Calculated density and maximum atomic spin moment of crystals that contain hafnium

We report the density and maximum atomic spin moment of 8 crystals that contain hafnium. Every value results from a calculation with PBEsol in VASP.

| crystal | density (g/cm³) | max. spin moment of an atom (μB) |
|---|---|---|
| Zr2HfTiS8 (Pmm2) | 4.9 | 0.2 |
| HfTiV2O8 (P2) | 5.4 | 1.0 |
| HfVO4 (Cmmm) | 7.4 | 1.0 |
| HfFe2PbO6 (R32) | 9.2 | 2.6 |
| ZrHfVN3 (Imm2) | 9.2 | 1.1 |
| ZrHf2Cr3N6 (Amm2) | 9.3 | 2.5 |
| HfCo5NiGe6 (Cmm2) | 9.7 | 0.2 |
| HfTiTaCo9 (P4mm) | 11.3 | 0.4 |

Although the density of ZrHfVN3 (9.2 g/cm³) is close to that of ZrHf2Cr3N6 (9.3 g/cm³), their maximum atomic spin moment differs clearly, at 1.1 μB and 2.5 μB. No systematic connection between density and maximum atomic spin moment appears in these data. The 3 crystals that contain titanium have a mean maximum atomic spin moment of 0.5 μB, and the remaining ones a mean maximum atomic spin moment of 1.5 μB.